### Table of maximum zone-centre phonon frequency without LO shift and Debye temperature for crystals that contain silver

The table lists 15 crystals that contain silver. For each, it gives the maximum zone-centre phonon frequency without LO shift and Debye temperature. All values were calculated with PET-MAD-S 1.6 in UPET.

| crystal | structure | max. phonon at Γ, no LO shift (cm⁻¹) | elastic Debye temperature (K) |
|---|---|---|---|
| Li3AgB4C4 | P2/m | 1038.0 | 692.83 |
| Ca3Ag3AsP2 | P-62m | 259.3 | 340.85 |
| AlCuAgIr | P3m1 | 388.4 | 336.10 |
| LiAl2AgS4 | I-4 | 433.0 | 329.57 |
| Ca3Ag3BiP2 | P-6 | 236.2 | 283.29 |
| BeAg2SnS4 | I-42m | 560.2 | 269.99 |
| AlAgPt2F12 | P-1 | 631.1 | 245.74 |
| Li4AgBr5 | R-3m | 350.0 | 244.18 |
| NaAgF2 | P3m1 | 379.3 | 197.71 |
| SrAgBiSe3 | P2_1/m | 159.0 | 191.77 |
| In2CuAg | Pmm2 | 172.6 | 190.57 |
| AlInAg2Te4 | I-4 | 292.8 | 166.57 |
| Ba2Ag2CS | P-6m2 | 232.8 | 163.78 |
| Ag2BrF | R-3m | 167.5 | 158.81 |
| Ag2SnBi | P-6m2 | 128.1 | 73.02 |

The maximum zone-centre phonon frequency without LO shift and the Debye temperature tend to rise together. A higher maximum zone-centre phonon frequency without LO shift usually comes with a higher Debye temperature. Some crystals may not follow. AlAgPt2F12 and Ca3Ag3AsP2 break this trend. AlAgPt2F12 has the higher maximum zone-centre phonon frequency without LO shift of the two, 631.1 cm⁻¹ against 259.3 cm⁻¹. Yet its Debye temperature is lower: 245.74 K against 340.85 K. The mean Debye temperature is 422.19 K for the 3 crystals that contain lithium. It is 218.18 K for the remaining ones. Among these crystals, Li3AgB4C4 has the highest Debye temperature. Ag2SnBi has the lowest one.